# Calculated maximum atomic spin moment and maximum zone-centre phonon frequency without LO shift of crystals that contain bromine

Below are 12 crystals that contain bromine with their maximum atomic spin moment and maximum zone-centre phonon frequency without LO shift. The values come from rev-vdW-DF2 calculations in VASP. The mean atomic mass is fixed by the formula and is not an output of the calculations.

| crystal | mean atomic mass (u) | max. spin moment of an atom (μB) | max. phonon at Γ, no LO shift (cm⁻¹) |
|---|---|---|---|
| FeBr2 (rutile) | 71.88 | 3.5 | 193.0 |
| CrBr2 (rutile) | 70.60 | 3.7 | 227.3 |
| CrCoS2Br2 (P2_1/m) | 55.81 | 2.8 | 380.6 |
| FeBr2 (CdI2 type) | 71.88 | 3.5 | 219.6 |
| NiBr2 (R-3m) | 72.83 | 1.3 | 201.6 |
| CrSBr (Pmmn) | 54.65 | 2.9 | 353.1 |
| CoBr2 (CdI2 type) | 72.91 | 2.4 | 187.2 |
| MnBr2 (rutile) | 71.58 | 4.4 | 186.1 |
| NiBr2 (CdI2 type) | 72.83 | 1.3 | 200.6 |
| MnBr2 (CdI2 type) | 71.58 | 4.4 | 206.5 |
| Cr2Br3Cl3 (R3) | 56.26 | 2.9 | 332.2 |
| CuBr2 (CdI2 type) | 74.45 | 0.4 | 158.9 |

Where the mean atomic mass is higher, the maximum zone-centre phonon frequency without LO shift is mostly lower. Compare NiBr2 (R-3m) with MnBr2 (rutile): the mean atomic mass is 72.83 u and 71.58 u respectively, so NiBr2 (R-3m) has the higher mean atomic mass, yet its maximum zone-centre phonon frequency without LO shift is higher (201.6 cm⁻¹ against 186.1 cm⁻¹). Of all the entries, CrCoS2Br2 has the highest maximum zone-centre phonon frequency without LO shift, at 380.6 cm⁻¹. The lowest is that of CuBr2, at 158.9 cm⁻¹. Averaged over the 4 crystals that contain chromium, the maximum zone-centre phonon frequency without LO shift is 323.3 cm⁻¹, against 194.2 cm⁻¹ for the rest.